Listed below are the formation energy and mean nearest-neighbour distance of 12 crystals that contain phosphorus. All values were obtained from calculations with PBE in Quantum ESPRESSO.

```json
[
  {"crystal": "GaP (WC type)", "formation energy (eV/atom)": 0.11, "mean nearest-neighbour distance (Å)": 2.6182},
  {"crystal": "K2Na2Pb2P3N (Fmm2)", "formation energy (eV/atom)": 0.09, "mean nearest-neighbour distance (Å)": 2.6273},
  {"crystal": "K2Pb3P (R-3m)", "formation energy (eV/atom)": -0.12, "mean nearest-neighbour distance (Å)": 3.3691},
  {"crystal": "In8SbAsP6 (Cm)", "formation energy (eV/atom)": -0.20, "mean nearest-neighbour distance (Å)": 2.5981},
  {"crystal": "TaNbP2 (Pmc2_1)", "formation energy (eV/atom)": -0.25, "mean nearest-neighbour distance (Å)": 2.4297},
  {"crystal": "V2GaP (P6_3/mmc)", "formation energy (eV/atom)": -0.41, "mean nearest-neighbour distance (Å)": 2.3836},
  {"crystal": "MgSiP2 (Pna2_1)", "formation energy (eV/atom)": -0.44, "mean nearest-neighbour distance (Å)": 2.3266},
  {"crystal": "Al4As3P (P3m1)", "formation energy (eV/atom)": -0.51, "mean nearest-neighbour distance (Å)": 2.4427},
  {"crystal": "CuPbPF (P4/mmm)", "formation energy (eV/atom)": -0.58, "mean nearest-neighbour distance (Å)": 2.3009},
  {"crystal": "LaRu2P2 (I4/mmm)", "formation energy (eV/atom)": -1.05, "mean nearest-neighbour distance (Å)": 2.5185},
  {"crystal": "Cr2BiPO6 (R3)", "formation energy (eV/atom)": -1.53, "mean nearest-neighbour distance (Å)": 1.8199},
  {"crystal": "KNiP3O9 (R3)", "formation energy (eV/atom)": -2.00, "mean nearest-neighbour distance (Å)": 1.6611}
]
```

The lowest formation energy is obtained for KNiP3O9, with -2.00 eV/atom, and the highest for GaP, with 0.11 eV/atom. As a rule, the crystals with the larger mean nearest-neighbour distance are also those with the higher formation energy. LaRu2P2 and V2GaP run against this tendency. Although LaRu2P2 has the larger mean nearest-neighbour distance (2.5185 Å, compared with 2.3836 Å for V2GaP), its formation energy of -1.05 eV/atom is lower than the -0.41 eV/atom of V2GaP. Some of the crystals considered here exist only on paper, and calculations of this kind give no indication of whether all of them can be made.